# Calculated density, formation energy, band gap and volume per atom of crystals that contain bromine

Using GPAW, we computed the density, formation energy, band gap and volume per atom of 10 crystals that contain bromine at the PBE level. The results are listed in the table. Band gaps calculated with PBE are usually smaller than measured ones.

| crystal | structure | density (g/cm³) | formation energy (eV/atom) | band gap (eV) | volume per atom (Å³) |
|---|---|---|---|---|---|
| Hg2BiBr | P3m1 | 8.27 | −0.1346 | 0.00 | 34.645 |
| Ag2Hg2BrCl3 | Pmm2 | 6.11 | −0.3931 | 0.00 | 27.268 |
| Ti4P2IBr | P-6m2 | 5.29 | −0.7483 | 0.00 | 18.044 |
| CsCuBr3 | P6_3/mmc | 4.45 | −0.9880 | 0.00 | 32.527 |
| BeBr2 | P3_121 | 3.48 | −1.0522 | 4.99 | 26.836 |
| CsTlIBr2 | P4/mmm | 4.78 | −1.1376 | 0.00 | 43.392 |
| Cs3Bi2Br9 | P-3m1 | 4.32 | −1.3697 | 2.58 | 42.135 |
| CsSnBrCl2 | P4/mmm | 3.58 | −1.4396 | 0.64 | 37.283 |
| Rb2SrCaBr6 | P2_1/c | 3.37 | −2.0790 | 4.50 | 38.312 |
| BaBrCl | P4/nmm | 4.20 | −2.4630 | 4.40 | 33.302 |

A higher formation energy is, for most of the crystals, accompanied by a higher density. For BeBr2 and Cs3Bi2Br9 the trend is reversed: BeBr2 has the higher formation energy of the two (−1.0522 eV/atom against −1.3697 eV/atom), while its density is lower (3.48 g/cm³ against 4.32 g/cm³).